The following table gives formation energy, lattice parameter a and minimum direct gap for 10 crystals of space group P3m1, as calculated by SIESTA at the PBEsol+D3(BJ) level. Mean atomic masses are obtained from the formulas and are independent of the calculations.

```
crystal,formation energy (eV/atom),a (Å),minimum direct gap (eV),mean atomic mass (u)
MgSiN2,-1.161,3.07,1.5,20
MgZnO2,-2.156,3.28,1.9,30
AlIn2P3,-0.236,4.04,1.4,58
Zn3TeS2,-0.548,3.94,0.4,65
Mg2ZnCdSe4,-0.827,4.16,1.5,68
AlIn2As3,-0.215,4.19,0.3,80
ZnCdAsI,-0.232,4.18,0.4,95
AlIn2Sb3,-0.003,4.50,0.3,104
ZnCdTe2,-0.166,4.40,1.0,108
Zn3Pb3Te5S,-0.122,4.32,1.2,124
```

In most cases, the higher the formation energy, the smaller the minimum direct gap. Zn3Pb3Te5S departs from the tendency relative to Zn3TeS2: formation energy −0.122 eV/atom against −0.548 eV/atom, minimum direct gap 1.2 eV against 0.4 eV. Its minimum direct gap is thus larger although its formation energy is higher. For AlIn2P3 and ZnCdAsI, formation energy is nearly the same, −0.236 eV/atom and −0.232 eV/atom. Minimum direct gap, at 1.4 eV and 0.4 eV, is clearly different.